We run UPET with PET-OMat-S on 8 point defects in crystals that contain palladium and report their calculated maximum shift of a host atom and defect formation energy in the table.

| crystal | crystal structure | defect | max. shift of a host atom (Å) | defect formation energy (eV) |
|---|---|---|---|---|
| MgPd3 | Cu3Au type | Pd-on-Mg antisite, cell of 32 atoms | 0.005 | -0.24 |
| InPdSn | P3m1 | Sn-on-In antisite, cell of 27 atoms | 0.057 | 0.01 |
| BaPd2As2 | I4/mmm | Pd vacancy, cell of 24 atoms | 0.135 | 0.71 |
| ZrPdAs | P-62m | Pd-on-Zr antisite, cell of 27 atoms | 0.070 | 1.45 |
| Ti2PdIrSi4 | Pm | Si interstitial, cell of 33 atoms | 1.237 | 1.46 |
| PdPt3Si4 | Pm | Pt vacancy (site 1 of 3), cell of 31 atoms | 0.243 | 1.83 |
| PdSb2 | Pa-3 | Sb-on-Pd antisite, cell of 24 atoms | 0.239 | 1.98 |
| BaPd2BiSb | Pmm2 | Bi interstitial, cell of 31 atoms | 2.556 | 2.02 |

Crystals with a higher defect formation energy mostly have a larger maximum shift of a host atom as well. One exception involves the Sb-on-Pd antisite in PdSb2 and the Si interstitial in Ti2PdIrSi4. The defect formation energy of the Sb-on-Pd antisite in PdSb2 is higher (1.98 eV against 1.46 eV), but its maximum shift of a host atom is smaller (0.239 Å against 1.237 Å). A defect formation energy of 1.45 eV for the Pd-on-Zr antisite in ZrPdAs and 1.46 eV for the Si interstitial in Ti2PdIrSi4 puts the two close together, but the maximum shift of a host atom sets them apart: 0.070 Å against 1.237 Å. Defect energies refer to neutral defects, with atoms exchanged with the pure elements.